### Films with (010) faces, calculated ionisation energy and mean nearest-neighbour distance

Calculated values (PBEsol, VASP) of the ionisation energy and mean nearest-neighbour distance are tabulated for 10 films with (010) faces.

\begin{tabular}{lrrrr}
\hline
crystal & crystal structure & film & ionisation energy (eV) & mean nearest-neighbour distance (Å) \\
\hline
YAl2InN4(010) & – & 12 Å, Y at the surface & 3.07 & 1.962 \\
NaLiSb2Se4(010) & Cm & 8.6 Å & 4.91 & 2.609 \\
Si2As2O(010) & Cmc2\_1 & 6.3 Å & 5.12 & 1.951 \\
Zn2SeS(010) & Pmc2\_1 & 13.4 Å & 5.64 & 2.339 \\
MgZn2CdO4(010) & Cm & 6.7 Å & 5.80 & 1.938 \\
MgZn3O4(010) & Cm & 4.9 Å & 5.83 & 1.899 \\
ZrTiS4(010) & P2\_1/m & 5.5 Å & 6.13 & 2.333 \\
SiGeN2O(010) & Cc & 5.6 Å & 6.40 & 1.676 \\
LuTaO4(010) & P2/c & 5.4 Å & 7.77 & 1.937 \\
HfTiO4(010) & Pc & 10.5 Å & 7.93 & 1.895 \\
\hline
\end{tabular}

Of all entries, the mean nearest-neighbour distance is largest for NaLiSb2Se4(010), at 2.609 Å, and smallest for SiGeN2O(010), at 1.676 Å. As a rule, the ionisation energy falls as the mean nearest-neighbour distance rises in this table.

Zn2SeS(010) and YAl2InN4(010) run against this. Zn2SeS(010) has the larger mean nearest-neighbour distance (2.339 Å against 1.962 Å), but its ionisation energy, 5.64 eV, is higher than the 3.07 eV of YAl2InN4(010). YAl2InN4(010) and MgZn2CdO4(010) have nearly the same mean nearest-neighbour distance (1.962 Å and 1.938 Å) but clearly different ionisation energies (3.07 eV and 5.80 eV).